This entry collects maximum shift of a host atom, maximum gap near the Fermi level, maximum atomic spin moment and outward shift of the neighbours of 15 point defects in crystals that contain oxygen. We calculated everything with PBEsol, using VASP 6.6.1.

| crystal | crystal structure | defect | max. shift of a host atom (Å) | max. gap near the Fermi level (eV) | max. spin moment of an atom (μB) | mean outward shift of neighbours (Å) |
|---|---|---|---|---|---|---|
| Mg6ZnO7 | C2/m | Mg vacancy (site 2 of 3), cell of 41 atoms | 0.174 | 3.76 | 0.2 | 0.13 |
| La2O3 | Ia-3 | La vacancy (site 2 of 2), cell of 39 atoms | 0.478 | 3.63 | 0.2 | 0.46 |
| Mg4ZnO5 | R-3m | Mg vacancy (site 1 of 2), cell of 39 atoms | 0.162 | 3.28 | 0.2 | 0.13 |
| SrTiO3 | cubic perovskite | Ti-on-Sr antisite, cell of 40 atoms | 0.056 | 1.69 | 1.4 | -0.06 |
| MgZnCd2O4 | Pm | Mg vacancy, cell of 31 atoms | 0.300 | 0.66 | 0.2 | 0.23 |
| Li3CrO4 | Pmn2_1 | Li vacancy (site 2 of 2), cell of 31 atoms | 0.201 | 2.70 | 0.7 | 0.14 |
| LaCeO3 | P3m1 | La vacancy, cell of 29 atoms | 0.782 | 2.50 | 0.5 | 0.36 |
| MgTi2CdO6 | R3 | Ti-on-Mg antisite, cell of 40 atoms | 0.087 | 2.90 | 0.7 | -0.07 |
| LiBO2 | P2_1/c | Li vacancy, cell of 31 atoms | 0.290 | 5.45 | 0.2 | 0.11 |
| ScAlO3 | R3c | Al vacancy, cell of 39 atoms | 0.285 | 4.41 | 0.3 | 0.16 |
| Mg3ZnO4 | Cmmm | Zn vacancy, cell of 31 atoms | 0.113 | 3.55 | 0.2 | 0.11 |
| TiMnO3 | R-3 | Mn vacancy, cell of 39 atoms | 0.192 | 0.66 | 4.2 | 0.15 |
| LaYNb2O8 | C2 | La-on-Nb antisite (site 2 of 2), cell of 24 atoms | 0.548 | 2.72 | 0.4 | 0.39 |
| Y2ScAlO6 | R-3 | Al vacancy, cell of 39 atoms | 0.602 | 3.98 | 0.2 | 0.16 |
| Mg2TiGeO6 | R3 | Mg-on-Ge antisite, cell of 40 atoms | 0.167 | 3.26 | 0.2 | 0.13 |

Of all crystals in the table, the La vacancy in LaCeO3 has the largest maximum shift of a host atom (0.782 Å) and the Ti-on-Sr antisite in SrTiO3 the smallest maximum shift of a host atom (0.056 Å). There is a general tendency for a larger outward shift of the neighbours to come with a larger maximum shift of a host atom.

Compare the Mn vacancy in TiMnO3 with the Li vacancy in LiBO2: outward shift of the neighbours is 0.15 Å and 0.11 Å, maximum shift of a host atom is 0.192 Å and 0.290 Å. So the Mn vacancy in TiMnO3 has the larger outward shift of the neighbours but the smaller maximum shift of a host atom. Splitting the table: the 3 crystals that contain lanthanum average 0.603 Å in maximum shift of a host atom, the rest 0.219 Å.